### Comparing indium-doped crystals by distance to the site's neighbours, change in volume per atom and substitution energy

The following table holds results for 11 indium-doped crystals, namely their distance to the site's neighbours, change in volume per atom and substitution energy. These were computed with PET-OMat-S in UPET.

\begin{tabular}{lrrrrr}
\hline
crystal & crystal structure & defect & mean distance to neighbours (Å) & change in volume (\%) & substitution energy (eV) \\
\hline
Si3GeSn2N8 & C2 & In-doped, cell of 28 atoms & 2.109 & 4.685 & 4.1 \\
ScS & rock salt & In-doped, cell of 54 atoms & 2.767 & 1.778 & 3.5 \\
GeSn3O8 & P2 & In-doped, cell of 24 atoms & 2.153 & 1.372 & 2.0 \\
Si4GeC & P3m1 & In-doped, −2\% biaxial strain in the (0001) plane, cell of 24 atoms & 2.522 & 2.163 & 1.2 \\
Li2MgBi & P4/mmm & In-doped, cell of 32 atoms & 3.095 & -0.647 & 0.6 \\
AlGa5As6 & P3m1 & In-doped, cell of 48 atoms & 2.615 & 0.980 & 0.4 \\
Ge3Sn & P6\_3mc & In-doped, cell of 32 atoms & 2.689 & 1.294 & 0.3 \\
Cu2AgSn & P-6m2 & In-doped, cell of 32 atoms & 2.719 & 0.051 & 0.1 \\
Ge3SnTe3Se & Pm & In-doped, cell of 32 atoms & 3.142 & -0.626 & 0.0 \\
ZnHg2Te3 & C2 & In-doped, cell of 24 atoms & 2.852 & -1.728 & -0.1 \\
CdPt3 & Cu3Au type & In-doped, cell of 32 atoms & 2.852 & 0.093 & -0.7 \\
\hline
\end{tabular}

Looking at the substitution energy column, In-doped Si3GeSn2N8 comes out on top with 4.1 eV and In-doped CdPt3 at the bottom with -0.7 eV. In this table, a larger change in volume per atom mostly goes along with a higher substitution energy. In-doped Li2MgBi and In-doped CdPt3 are one counterexample. The change in volume per atom of In-doped CdPt3 (0.093 %) is larger than that of In-doped Li2MgBi (-0.647 %), but the substitution energy of In-doped CdPt3 (-0.7 eV) is lower than that of In-doped Li2MgBi (0.6 eV). Each defect is treated as neutral, and its energy is taken with the pure elements as the source and destination of the exchanged atoms.